## Band gaps of crystals of space group Cm

For 12 crystals of space group Cm, the table gives the band gaps as calculated with MS2. The calculations were run in GPAW 26.7.0. Before these calculations, the structures had been relaxed with PBE. I added the mean atomic mass for comparison. It comes from the formula, not from the calculations.

| crystal | band gap (eV) | mean atomic mass (u) |
|---|---|---|
| Ga5In3SbAsP6 | 0.299 | 67.23 |
| SiSn | 0.000 | 73.40 |
| AlGa2InAs4 | 0.397 | 72.62 |
| AlGa2InP4 | 1.504 | 50.64 |
| AlGa2InSb4 | 0.000 | 96.04 |
| Ta2SbPS2 | 0.000 | 96.46 |
| Ga4B3P7 | 1.069 | 37.72 |
| Ga4As3P | 0.939 | 66.83 |
| AlGa2N3 | 2.544 | 34.74 |
| VCoNiRuSi8 | 0.000 | 41.19 |
| Si7Ge4Sn3 | 0.674 | 60.23 |
| In8SbAsP6 | 0.000 | 81.32 |

In the series AlGa2InP4 1.504 eV, AlGa2InAs4 0.397 eV, AlGa2InSb4 0.000 eV, only one element changes, moving down a group of the periodic table, and the band gap falls at every step. On the whole, the mean atomic mass tends to be lower where the band gap is larger.

This does not hold for AlGa2InAs4 and VCoNiRuSi8. Although AlGa2InAs4 has a larger band gap, 0.397 eV against 0.000 eV, its mean atomic mass of 72.62 u is higher than the 41.19 u of VCoNiRuSi8. If you separate the 7 crystals that contain gallium from the others, the mean band gap comes to 0.965 eV for them and 0.135 eV for the rest.